**Work function and density of states near the Fermi level of films that contain zirconium**

This table holds 9 films that contain zirconium. The work function and density of states near the Fermi level shown for each were calculated with r2SCAN in the unnamed code. Before these calculations, I relaxed the crystal structures with a different method, PBEsol.

| crystal | crystal structure | film | work function (eV) | DOS within 0.2 eV of the Fermi level (states/eV per atom) |
|---|---|---|---|---|
| Zr2CS(11-20) | P6_3/mmc | 5.1 Å | 3.271 | 0.415 |
| Zr2InC(10-10) | P6_3/mmc | 11.5 Å | 3.470 | 0.530 |
| ZrVC2(10-10) | R-3m | 4.5 Å | 3.747 | 0.682 |
| Zr2CN(10-10) | R-3m | 5.6 Å | 3.763 | 0.548 |
| ZrHf4C5(100) | C2/m | 9.4 Å | 3.799 | 0.497 |
| ZrTi4N5(100) | C2/m | 8.8 Å | 3.836 | 0.395 |
| ZrPtSi2(100) | Pmn2_1 | 6.1 Å | 4.311 | 0.471 |
| ZrTa4C5(100) | C2/m | 9.1 Å | 4.476 | 0.376 |
| ZrVSe4(010) | Pc | 19.0 Å | 5.508 | 0.332 |

As a rule, where the density of states near the Fermi level is higher, the work function is smaller. Compare Zr2CN(10-10) with Zr2CS(11-20): with density of states near the Fermi level values of 0.548 states/eV per atom and 0.415 states/eV per atom, the density of states near the Fermi level of Zr2CN(10-10) is higher. Its work function, however, is larger, at 3.763 eV against 3.271 eV. No crystal in the table has a work function above that of ZrVSe4(010) (5.508 eV) or below that of Zr2CS(11-20) (3.271 eV).